Here we turn to 20 lead-doped crystals that contain nitrogen, whose distance to the site's neighbours and change in volume per atom were calculated with PBE. All calculations were made in VASP, and the table below sets out the results.

\begin{tabular}{lrrrr}
\hline
crystal & crystal structure & defect & mean distance to neighbours (Å) & change in volume (\%) \\
\hline
Al3In5N8 & P3m1 & Pb-doped, cell of 48 atoms & 2.24 & 1.0 \\
In2PN & P-4m2 & Pb-doped, cell of 32 atoms & 2.47 & 1.1 \\
AlIn5N6 & P3m1 & Pb-doped, cell of 36 atoms & 2.23 & 1.2 \\
AlGaAsN & R3m & Pb-doped, cell of 28 atoms & 2.65 & 1.2 \\
Sc2AlInN4 & P2/m & Pb-doped, cell of 32 atoms & 2.34 & 1.7 \\
HfTiBN & R3m & Pb-doped, cell of 28 atoms & 2.48 & 2.6 \\
YSc4N5 & Immm & Pb-doped, cell of 30 atoms & 2.49 & 2.6 \\
TaNbCN & P3m1 & Pb-doped, cell of 36 atoms & 2.45 & 2.7 \\
Sc4AlN5 & R-3m & Pb-doped, cell of 40 atoms & 2.28 & 2.8 \\
Ga2InN3 & P-3m1 & Pb-doped, cell of 24 atoms & 2.39 & 2.8 \\
GaInN2 & P3m1 & Pb-doped, cell of 36 atoms & 2.29 & 2.9 \\
NbMoN2 & P6\_3/mmc & Pb-doped, cell of 32 atoms & 2.50 & 3.1 \\
TaWMoN3 & R3 & Pb-doped, +0.75\% biaxial strain in the (0001) plane, cell of 24 atoms & 2.46 & 3.2 \\
Zr2HfN3 & I4/mmm & Pb-doped, cell of 30 atoms & 2.49 & 3.3 \\
Ga6AsN5 & P31m & Pb-doped, cell of 36 atoms & 2.34 & 3.3 \\
Zr3VN4 & Pm-3m & Pb-doped, cell of 32 atoms & 2.50 & 3.5 \\
AlCuSi2N4 & I-4 & Pb-doped, cell of 32 atoms & 2.25 & 4.7 \\
TiN & rock salt & Pb-doped, cell of 32 atoms & 2.30 & 4.8 \\
TiNb2CN2 & P-3m1 & Pb-doped, cell of 24 atoms & 2.38 & 5.9 \\
HfTiN2 & Cmmm & Pb-doped, cell of 24 atoms & 2.43 & 6.0 \\
\hline
\end{tabular}

Between the distance to the site's neighbours and the change in volume per atom no clear relation can be seen in this table. The distance to the site's neighbours spans a range from 2.23 Å for Pb-doped AlIn5N6 up to 2.65 Å for Pb-doped AlGaAsN. It is useful to split the table. The 6 crystals that contain indium average 2.33 Å in distance to the site's neighbours, while the others average 2.43 Å. For Pb-doped Al3In5N8 the distance to the site's neighbours is 2.24 Å, for Pb-doped AlCuSi2N4 it is 2.25 Å, hardly different. The change in volume per atom of the two, 1.0 % and 4.7 %, differs clearly.